Here we have 14 crystals of three elements, and for each of them the band gap, bulk modulus, volume per atom and formation energy as calculated with PBEsol. The calculations were run in Quantum ESPRESSO 7.5.

| crystal | structure | band gap (eV) | bulk modulus (GPa) | volume per atom (Å³) | formation energy (eV/atom) |
|---|---|---|---|---|---|
| GaHgO2 | P6_3/mmc | 0.0 | 130 | 13.0 | -1.2060 |
| Ti3NbH8 | Pm-3m | 0.0 | 160 | 7.2 | -0.5459 |
| AlIn2As3 | P-3m1 | 0.0 | 76 | 21.1 | -0.1098 |
| AlCuRu | half-Heusler | 0.0 | 162 | 14.7 | 0.2528 |
| VAlC2 | P6_3mc | 0.6 | 166 | 11.5 | 0.1638 |
| BaPb3Te4 | Pm-3m | 0.9 | 41 | 35.7 | -0.6762 |
| MgSiAs2 | I-42d | 1.1 | 62 | 23.4 | -0.2862 |
| Sr3PbTe4 | Pm-3m | 1.3 | 37 | 35.5 | -1.3821 |
| CdZnS2 | P-4m2 | 1.4 | 70 | 21.8 | -0.7103 |
| SrCa3O4 | R-3m | 3.4 | 109 | 14.3 | -2.9876 |
| ZrTiO4 | I4_1/amd | 3.5 | 201 | 12.2 | -3.2531 |
| Cs3RbI4 | Im-3m | 3.5 | 13 | 44.7 | -1.6886 |
| Zr3HfO8 | C222 | 4.0 | 186 | 14.1 | -3.5293 |
| NaPN2 | I-42d | 4.6 | 134 | 10.9 | -0.7695 |

The highest bulk modulus in the table belongs to ZrTiO4, at 201 GPa, and the lowest to Cs3RbI4, at 13 GPa. If we compare the volume per atom with the bulk modulus, the one generally rises as the other falls, though not in every case. Zr3HfO8 does not fit this tendency: its volume per atom is larger than that of NaPN2 (14.1 Å³ against 10.9 Å³), yet its bulk modulus is higher (186 GPa against 134 GPa).

With PBEsol, the calculated band gaps tend to come out smaller than the measured values.